# Films with (100) faces: calculated surface energy and work function

The surface energy and work function in this table belong to 9 films with (100) faces and result from calculations with PBE in Quantum ESPRESSO.

| crystal | crystal structure | film | surface energy (J/m²) | work function (eV) |
|---|---|---|---|---|
| InSb(100) | I-4m2 | 11.9 Å | 0.30 | 4.35 |
| CdPtPb(100) | P4/nmm | 14.2 Å | 0.52 | 4.03 |
| ZnAl4Pd(100) | I422 | 12.4 Å | 1.03 | 4.28 |
| PdSi(100) | Pnma | 5.6 Å | 1.46 | 4.91 |
| Al4CuRu(100) | I422 | 12.0 Å | 1.60 | 4.13 |
| NiGe(100) | Pnma | 13.5 Å | 1.72 | 4.59 |
| CoIrSi2(100) | P2_1 | 9.2 Å | 2.15 | 4.79 |
| NbW2Si6(100) | C2/m | 12.0 Å | 2.21 | 4.32 |
| Zr3Si2(100) | P4/mbm | 3.6 Å | 2.26 | 3.63 |

The work function and the surface energy show no clear relation in this table. The surface energy is highest for Zr3Si2(100), at 2.26 J/m², and lowest for InSb(100), at 0.30 J/m².